### Computed net spin moment per atom, volume per atom and density for crystals that contain aluminium

Calculations with PBE in the unnamed code supply the net spin moment per atom, volume per atom and density of 7 crystals that contain aluminium, which the following table sets side by side.

```
crystal             net moment per atom (μB)  volume per atom (Å³)  density (g/cm³)
Zn2CrAl3S8 (R-3m)                        0.2                 18.24            3.383
Al7Co4Cu3 (P3m1)                         0.2                 13.20            5.526
TaNbAl4Co6 (Pmm2)                        0.3                 12.79            7.955
La2AlFeO6 (R-3)                          0.5                 11.83            6.410
MnAl2Ag (P4/mmm)                         0.5                 14.85            6.060
Cr4AlCuTe8 (F-43m)                       0.9                 26.29            5.953
AlFe3 (Fm-3m)                            1.5                 11.82            6.831
```

Crystals with a higher density mostly have a smaller volume per atom. The trend does not hold for TaNbAl4Co6 and La2AlFeO6. The density of TaNbAl4Co6 (7.955 g/cm³) exceeds that of La2AlFeO6 (6.410 g/cm³), while the volume per atom of TaNbAl4Co6 (12.79 Å³) is larger than the 11.83 Å³ of La2AlFeO6. Although its atoms take up more room, TaNbAl4Co6 is denser than La2AlFeO6. Density equals mean atomic mass over volume per atom, and the mean atomic mass of TaNbAl4Co6 is 61.3 u, compared with 45.7 u for La2AlFeO6. That heavier mass explains the difference. Between Zn2CrAl3S8, at 3.383 g/cm³, and TaNbAl4Co6, at 7.955 g/cm³, lie the densities of all the other crystals. Calculations with PBE usually give slightly larger volumes than measurement, and correspondingly slightly lower densities.